**Crystals of space group P4/mmm compared by density and minimum optical phonon frequency**

Take 11 crystals of space group P4/mmm. Their density and minimum optical phonon frequency were worked out with PBEsol in VASP 6.6.1, and that is what the table shows. Unlike the other columns, the mean atomic mass follows from the formula alone.

| crystal | density (g/cm³) | min. optical phonon at Γ (cm⁻¹) | mean atomic mass (u) |
|---|---|---|---|
| InAgPt2 | 15.6 | 95.4 | 153.2 |
| Ga2Ir | 10.7 | 105.1 | 110.6 |
| NaAu2N | 8.5 | -140.9 | 107.7 |
| Ag2PdBr4 | 6.1 | -83.8 | 91.7 |
| MgPbSeS | 6.0 | -127.2 | 85.6 |
| NiAg | 10.3 | 172.4 | 83.3 |
| Ge4Se3S | 5.6 | -99.3 | 69.9 |
| TiPbSO2 | 7.0 | -302.8 | 63.8 |
| CsLaSn2O6 | 7.2 | -33.0 | 60.5 |
| Sc5InN6 | 5.1 | 104.8 | 35.3 |
| NaP | 2.6 | 177.9 | 27.0 |

Knowing the minimum optical phonon frequency of a crystal here doesn't tell you much about its mean atomic mass, since the two aren't related in any obvious way. NaP comes out with the highest minimum optical phonon frequency in the table, 177.9 cm⁻¹, while TiPbSO2 has the lowest, -302.8 cm⁻¹.

The way these tables are set up, imaginary phonon frequencies appear as negative values, so a single negative entry is enough to say the structure isn't stable in this form.